# Results for crystals of three elements: birefringence and electronic permittivity

The table lists the birefringence and electronic permittivity of 16 crystals of three elements, calculated with PBEsol in VASP.

\begin{tabular}{lrrr}
\hline
crystal & structure & birefringence, extraordinary less ordinary index & electronic relative permittivity \\
\hline
YGaO3 & R3c & -0.061 & 4.52 \\
InPO4 & I4\_1/amd & 0.072 & 3.48 \\
NaYS2 & R-3m & -0.312 & 5.39 \\
Al2GaF9 & P-3m1 & 0.000 & 1.98 \\
Na7LiS4 & P-43m & 0.000 & 3.59 \\
Mg5ZnS6 & P31m & 0.025 & 4.38 \\
Ca4SeO3 & Pm-3m & 0.000 & 4.62 \\
Cs2SnF6 & Fm-3m & 0.000 & 2.14 \\
Mg2SeS & R3m & -0.005 & 4.44 \\
ZnAl2S4 & spinel & 0.000 & 6.52 \\
Mg2SnO4 & I-42d & -0.030 & 3.45 \\
ZrTiO4 & I4\_1md & 0.174 & 6.40 \\
Cs3LiF4 & Pm-3m & 0.000 & 2.33 \\
LaClO & P4/nmm & -0.050 & 4.47 \\
Na2PtF6 & P-3m1 & -0.078 & 2.50 \\
Ca4TeS3 & Pm-3m & 0.000 & 5.67 \\
\hline
\end{tabular}

No clear relation between the birefringence and the electronic permittivity was found in this table. Of the crystals in the table, ZnAl2S4 had the highest electronic permittivity (6.52) and Al2GaF9 the lowest electronic permittivity (1.98).